**Crystals of space group Fm-3m that contain tungsten and their formation energy, bulk modulus, density and mean nearest-neighbour distance**

The table lists the formation energy, bulk modulus, density and mean nearest-neighbour distance of 13 crystals of space group Fm-3m that contain tungsten. All values were calculated with PBEsol in Quantum ESPRESSO.

\begin{tabular}{lrrrr}
\hline
crystal & formation energy (eV/atom) & bulk modulus (GPa) & density (g/cm³) & mean nearest-neighbour distance (Å) \\
\hline
Ba2MgWS6 & -1.295 & 68 & 4.976 & 2.58 \\
Nb3W & -0.035 & 215 & 11.374 & 2.80 \\
NbW3 & -0.071 & 291 & 16.698 & 2.75 \\
Ba2MgWO6 & -2.836 & 135 & 7.308 & 2.13 \\
VW3 & -0.090 & 298 & 16.710 & 2.69 \\
Cr3W & 0.063 & 288 & 11.417 & 2.52 \\
KW3 & 1.745 & 175 & 14.241 & 2.82 \\
CrW3 & 0.059 & 310 & 17.105 & 2.67 \\
V3W & -0.045 & 228 & 10.283 & 2.60 \\
RbW3 & 1.988 & 170 & 14.879 & 2.85 \\
Rb3W & 2.080 & 9 & 4.532 & 3.74 \\
Ba2NiWO6 & -2.364 & 153 & 7.884 & 2.13 \\
Ba2MgWSe6 & -1.032 & 57 & 6.135 & 2.71 \\
\hline
\end{tabular}

The highest bulk modulus belongs to CrW3, at 310 GPa. The lowest bulk modulus belongs to Rb3W, at 9 GPa. In most cases a higher density goes with a higher bulk modulus. This is a tendency, not a law. Compare RbW3 and V3W. The density of RbW3 is higher: 14.879 g/cm³ against 10.283 g/cm³. But its bulk modulus is lower: 170 GPa against 228 GPa.